Surface energy, work function and density of states near the Fermi level, computed for films with (100) faces that contain selenium

The table below lists surface energy, work function and density of states near the Fermi level for 12 films with (100) faces that contain selenium, all calculated with PBEsol in Quantum ESPRESSO 7.5.

```
crystal	crystal structure	film	surface energy (J/m²)	work function (eV)	DOS within 0.2 eV of the Fermi level (states/eV per atom)
NbPSe(100)	Immm	6.9 Å	1.44	4.824	0.61
Mn2CrSe3(100)	Immm	7.4 Å	0.81	4.221	0.58
Fe2TeSe(100)	Pmmn	5.8 Å	0.86	4.648	1.04
Cu3Se2(100)	P-42_1m	9.4 Å	1.16	5.503	0.67
Ni6SiSe2(100)	I4mm	7.1 Å	1.45	4.813	0.87
Cd2TeSe(100)	P4/nmm	6.3 Å	0.55	4.882	0.37
TiSe(100)	Pnma	9.6 Å	1.41	4.721	0.79
CuSe2(100)	Pnnm	7.4 Å	0.58	5.000	0.60
PdSe2(100)	Pa-3	12.4 Å	0.36	4.907	0.46
Cu2GeSe2S(100)	Imm2	11.7 Å	0.41	5.172	0.43
InAgSe2(100)	P4/nmm	5.9 Å	0.56	4.796	0.58
TlCu2Se2(100)	I4/mmm	5.7 Å	0.44	5.146	0.52
```

- In this set the density of states near the Fermi level is highest for Fe2TeSe(100) (1.04 states/eV per atom) and lowest for Cd2TeSe(100) (0.37 states/eV per atom).
- Crystals with a higher surface energy tend to have a higher density of states near the Fermi level as well.
- NbPSe(100) runs against this tendency: its surface energy of 1.44 J/m² is higher than that of Fe2TeSe(100) (0.86 J/m²), yet its density of states near the Fermi level, 0.61 states/eV per atom, is lower than the 1.04 states/eV per atom of Fe2TeSe(100).
- Likewise, Cd2TeSe(100) has a higher surface energy than PdSe2(100) (0.55 J/m² compared with 0.36 J/m²), while its density of states near the Fermi level is lower, at 0.37 states/eV per atom against 0.46 states/eV per atom.